Calculations with PBE in FLEUR MaX-R8.1 gave the band gaps of the 13 crystals of space group R3 listed here. The crystal structures had been relaxed beforehand with PBEsol. Unlike the other columns, the mean atomic mass was derived from the formula rather than calculated.

| crystal | mean atomic mass (u) | band gap (eV) |
|---|---|---|
| PtIr3Sn4 | 155.8 | 0.00 |
| TaWMoN3 | 83.8 | 0.00 |
| LaScAlBiO6 | 51.6 | 3.02 |
| Fe3PdPt3 | 122.7 | 0.00 |
| Al2GaInO6 | 33.5 | 3.13 |
| MgCdGeSnO6 | 42.4 | 1.65 |
| TiZn2SnO6 | 39.3 | 2.71 |
| LuScAl2O6 | 37.0 | 4.85 |
| LaY3O6 | 50.2 | 4.30 |
| V3NiSi4 | 40.5 | 0.00 |
| LuAl3O6 | 35.2 | 5.08 |
| Al4Ni3Pt | 59.9 | 0.00 |
| Co4SiGe3 | 60.2 | 0.00 |

- The 7 crystals that contain oxygen had a mean band gap of 3.53 eV, the others a mean of 0.00 eV.
- A larger band gap mostly went together with a lower mean atomic mass.
- An exception was LaScAlBiO6: its band gap of 3.02 eV was larger than the 0.00 eV of V3NiSi4, yet its mean atomic mass, 51.6 u, was higher than that of V3NiSi4, 40.5 u.